Calculated minimum direct gaps of crystals that contain chlorine

This table gives the minimum direct gaps of 10 crystals that contain chlorine. The figures were calculated, using HSE06@PBE within GPAW. Note for reference: the atomic positions and cells were relaxed with PBE before these calculations were run. Unlike the other columns, the mean atomic mass is fixed by the formula and was not computed.

```
crystal       structure  mean atomic mass (u)  minimum direct gap (eV)
CsAu3SbCl          P3m1                 146.8                    1.300
CsPbI2Cl         P4/mmm                 125.9                    1.988
Cs3ICl2           P-6m2                  99.4                    4.607
CdPb2Cl6         I4/mmm                  82.2                    3.697
Cs2Ge2Br3Cl3      P-4m2                  75.7                    1.627
Cs2LiLuCl6        Fm-3m                  66.0                    6.879
RbKCl2           P4/mmm                  48.9                    6.163
Li2AgCl3           C2/m                  38.0                    4.780
Na4BrCl3         I4/mmm                  34.8                    5.914
K2NaCl3          I4/mmm                  34.6                    6.147
```

Of the crystals listed, Cs2LiLuCl6 has the largest minimum direct gap (6.879 eV) and CsAu3SbCl the smallest (1.300 eV). The mean atomic mass and the minimum direct gap tend to move in opposite directions: a higher mean atomic mass mostly goes with a smaller minimum direct gap. One case running against this is Cs2LiLuCl6, whose mean atomic mass (66.0 u) exceeds that of Na4BrCl3 (34.8 u) while its minimum direct gap (6.879 eV) is larger than that of Na4BrCl3 (5.914 eV). The 5 crystals that contain caesium have a mean minimum direct gap of 3.280 eV, the others a mean of 5.340 eV.